Ran 11 point defects in crystals that contain cobalt in SIESTA with PBE. The table lists the resulting density of states near the Fermi level and maximum atomic spin moment. Crystal structures: relaxed with PBEsol first. The values here were calculated on those.

```json
[
  {"crystal": "Al2CoCu3", "crystal structure": "R-3m", "defect": "16.7% Pt", "DOS within 0.4 eV of the Fermi level (states/eV per atom)": 0.72, "max. spin moment of an atom (μB)": 0.809},
  {"crystal": "Co7Cu3", "crystal structure": "Amm2", "defect": "14.3% Ni", "DOS within 0.4 eV of the Fermi level (states/eV per atom)": 0.90, "max. spin moment of an atom (μB)": 1.624},
  {"crystal": "Al4Co2NiAg", "crystal structure": "Pmmm", "defect": "25% Au", "DOS within 0.4 eV of the Fermi level (states/eV per atom)": 0.45, "max. spin moment of an atom (μB)": 0.657},
  {"crystal": "Al3CoNiIr", "crystal structure": "P4mm", "defect": "Ni vacancy, cell of 23 atoms", "DOS within 0.4 eV of the Fermi level (states/eV per atom)": 0.38, "max. spin moment of an atom (μB)": 0.434},
  {"crystal": "Al2CoNi", "crystal structure": "P4/mmm", "defect": "Zn-doped, cell of 32 atoms", "DOS within 0.4 eV of the Fermi level (states/eV per atom)": 0.48, "max. spin moment of an atom (μB)": 0.501},
  {"crystal": "Al4CoRu", "crystal structure": "R-3m", "defect": "Co-on-Al antisite (10-fold site), cell of 24 atoms", "DOS within 0.4 eV of the Fermi level (states/eV per atom)": 0.58, "max. spin moment of an atom (μB)": 1.288},
  {"crystal": "Fe2Co3Pt3", "crystal structure": "P-4m2", "defect": "25% Cu", "DOS within 0.4 eV of the Fermi level (states/eV per atom)": 0.96, "max. spin moment of an atom (μB)": 2.936},
  {"crystal": "CoNi2RuGe4", "crystal structure": "Pm", "defect": "Co vacancy (site 2 of 2), cell of 31 atoms", "DOS within 0.4 eV of the Fermi level (states/eV per atom)": 0.41, "max. spin moment of an atom (μB)": 0.235},
  {"crystal": "Co", "crystal structure": "fcc", "defect": "12.5% Ni", "DOS within 0.4 eV of the Fermi level (states/eV per atom)": 1.08, "max. spin moment of an atom (μB)": 1.645},
  {"crystal": "Fe4CoNi2Pt", "crystal structure": "P4/mmm", "defect": "Ga-doped, cell of 32 atoms", "DOS within 0.4 eV of the Fermi level (states/eV per atom)": 0.82, "max. spin moment of an atom (μB)": 2.626},
  {"crystal": "Fe5Co4Pt", "crystal structure": "P4/mmm", "defect": "12.5% Ni", "DOS within 0.4 eV of the Fermi level (states/eV per atom)": 0.76, "max. spin moment of an atom (μB)": 2.916}
]
```

The density of states near the Fermi level of Co with 12.5% Ni is the highest here, 1.08 states/eV per atom. That of the Ni vacancy in Al3CoNiIr is the lowest, 0.38 states/eV per atom. Maximum atomic spin moment and density of states near the Fermi level tend to rise together here. There are exceptions. One case that does not fit: Fe5Co4Pt with 12.5% Ni against Co7Cu3 with 14.3% Ni. The maximum atomic spin moment of Fe5Co4Pt with 12.5% Ni is larger (2.916 μB against 1.624 μB). Its density of states near the Fermi level is lower (0.76 states/eV per atom against 0.90 states/eV per atom). Split the table. The 5 crystals that contain nickel have a mean density of states near the Fermi level of 0.51 states/eV per atom. The remaining ones have 0.83 states/eV per atom.